Shear modulus, elastic constant C44 and mean nearest-neighbour distance of crystals of four elements

We begin with a table of 12 crystals of four elements and their shear modulus, elastic constant C44 and mean nearest-neighbour distance. The values come from calculations with SevenNet-0, carried out in SevenNet.

```
crystal,shear modulus (GPa),C44 (GPa),mean nearest-neighbour distance (Å)
YAl2GaO6 (R3),78.6,75.9,1.950
TiNbCr2C2 (P4mm),77.5,64.8,1.952
TiCr2MoC2 (P4mm),65.0,36.7,1.957
AlInCdO4 (R3m),34.9,24.6,2.018
GaAgSn2O6 (R3),46.7,32.8,2.065
Sc2Al2SiC2 (R3m),17.0,24.1,2.191
CaSnSO2 (P4/mmm),57.6,33.0,2.301
Ca6GeSnO2 (P4/mmm),31.0,33.9,2.589
BaNbMnP2 (I-4m2),27.4,27.9,2.634
In4SbAsP2 (P-42m),16.1,17.7,2.647
Ca2Eu2As2O (I4/mmm),22.7,14.4,2.648
Gd2GaAu2Sb (P-6m2),18.6,18.4,2.855
```

The mean nearest-neighbour distance ranges from 1.950 Å for YAl2GaO6 to 2.855 Å for Gd2GaAu2Sb. If we compare the shear modulus with the mean nearest-neighbour distance, we see a general tendency for a higher shear modulus to come with a smaller mean nearest-neighbour distance. The tendency is not without exceptions. Compare BaNbMnP2 with Sc2Al2SiC2: the shear modulus of BaNbMnP2, 27.4 GPa, is higher than the 17.0 GPa of Sc2Al2SiC2, and yet the mean nearest-neighbour distance of BaNbMnP2, 2.634 Å, is larger than that of Sc2Al2SiC2, 2.191 Å. Calculations of this kind do not tell us whether all of these crystals can actually be made, and some of them exist only on paper.